The table lists the isotopically pure lattice thermal conductivity at 300 K and formation energy of 8 crystals that contain phosphorus. All values were calculated with PET-MAD-S 1.6 in UPET.

| crystal | structure | lattice thermal conductivity at 300 K, single isotopes (W/(m K)) | formation energy (eV/atom) |
|---|---|---|---|
| AlBPN | P3m1 | 198.72 | -0.63 |
| Ga3AsP2 | I-4m2 | 38.37 | -0.49 |
| Al2GaAs2P | I-4m2 | 36.04 | -0.59 |
| AlInP2 | P-4m2 | 33.93 | -0.54 |
| AlGa3As2P2 | R3m | 33.68 | -0.52 |
| AlIn2AsP2 | P3m1 | 32.74 | -0.45 |
| AlIn3As2P2 | R3m | 21.44 | -0.42 |
| Sr2PBr | R-3m | 1.72 | -1.89 |

AlIn3As2P2 has the highest formation energy in the table, at -0.42 eV/atom. Sr2PBr has the lowest formation energy, at -1.89 eV/atom. In this set, the formation energy and the isotopically pure lattice thermal conductivity at 300 K seem to vary independently of each other.